The table below collects the elastic constant C11, volume per atom and elastic constant C44 for 9 crystals that contain molybdenum, computed with PET-MAD-S 1.6 in UPET.

```
crystal,C11 (GPa),volume per atom (Å³),C44 (GPa)
PdMoGe (P4/nmm),211.0,15.7,5
NaMoS3 (cubic perovskite),180.4,21.3,7
NaMoC3 (cubic perovskite),402.4,13.4,9
VMoSe5 (I4mm),77.2,35.3,10
VMoC2 (R3m),264.8,12.1,46
ReMoO6 (P4mm),338.9,13.5,60
MoO3 (P6/mmm),339.4,14.9,61
SrMoO3 (cubic perovskite),311.3,12.5,63
HfTi2MoN4 (P3m1),508.4,10.1,153
```

Broadly, crystals with a higher elastic constant C44 have a smaller volume per atom, though not every pair follows this. Not every pair fits. With 10 GPa, VMoSe5 has a higher elastic constant C44 than PdMoGe (5 GPa), and still its volume per atom of 35.3 Å³ is larger than that of PdMoGe, 15.7 Å³. Of all the crystals here, HfTi2MoN4 gives the highest elastic constant C44, 153 GPa, and PdMoGe the lowest elastic constant C44, 5 GPa.